Data for crystals of three elements: calculated densities of states near the Fermi level

Listed here are 12 crystals of three elements with their densities of states near the Fermi level. These are calculated values, obtained with r2SCAN in GPAW 26.7.0, not measurements. Before these calculations, the structures had been relaxed with another method, PBEsol. Unlike the other columns, the mean atomic mass was not calculated but simply taken from the formula.

```json
[
  {"crystal": "GaTlBi2", "structure": "P4/mmm", "DOS within 0.2 eV of the Fermi level (states/eV per atom)": 0.485, "mean atomic mass (u)": 173.02},
  {"crystal": "Zn2NiAu", "structure": "Heusler", "DOS within 0.2 eV of the Fermi level (states/eV per atom)": 0.398, "mean atomic mass (u)": 96.61},
  {"crystal": "NbAlRu2", "structure": "Heusler", "DOS within 0.2 eV of the Fermi level (states/eV per atom)": 0.050, "mean atomic mass (u)": 80.51},
  {"crystal": "TaWSi4", "structure": "C2/m", "DOS within 0.2 eV of the Fermi level (states/eV per atom)": 0.223, "mean atomic mass (u)": 79.52},
  {"crystal": "TaNbN2", "structure": "P-3m1", "DOS within 0.2 eV of the Fermi level (states/eV per atom)": 0.246, "mean atomic mass (u)": 75.47},
  {"crystal": "TiTa2C3", "structure": "P-3m1", "DOS within 0.2 eV of the Fermi level (states/eV per atom)": 0.300, "mean atomic mass (u)": 74.30},
  {"crystal": "KCu2Se2", "structure": "I4/mmm", "DOS within 0.2 eV of the Fermi level (states/eV per atom)": 0.496, "mean atomic mass (u)": 64.83},
  {"crystal": "Al2RhRu", "structure": "Heusler", "DOS within 0.2 eV of the Fermi level (states/eV per atom)": 0.255, "mean atomic mass (u)": 64.49},
  {"crystal": "Al2CoRu", "structure": "Heusler", "DOS within 0.2 eV of the Fermi level (states/eV per atom)": 0.380, "mean atomic mass (u)": 53.49},
  {"crystal": "Zn2Al5Cu3", "structure": "Cm", "DOS within 0.2 eV of the Fermi level (states/eV per atom)": 0.234, "mean atomic mass (u)": 45.63},
  {"crystal": "ScVAl2", "structure": "Pmmm", "DOS within 0.2 eV of the Fermi level (states/eV per atom)": 0.715, "mean atomic mass (u)": 37.47},
  {"crystal": "Al2CS", "structure": "R3m", "DOS within 0.2 eV of the Fermi level (states/eV per atom)": 0.087, "mean atomic mass (u)": 24.51}
]
```

The density of states near the Fermi level ranges from 0.050 states/eV per atom for NbAlRu2 to 0.715 states/eV per atom for ScVAl2. Sorting the table by the density of states near the Fermi level leaves the mean atomic mass without any clear pattern.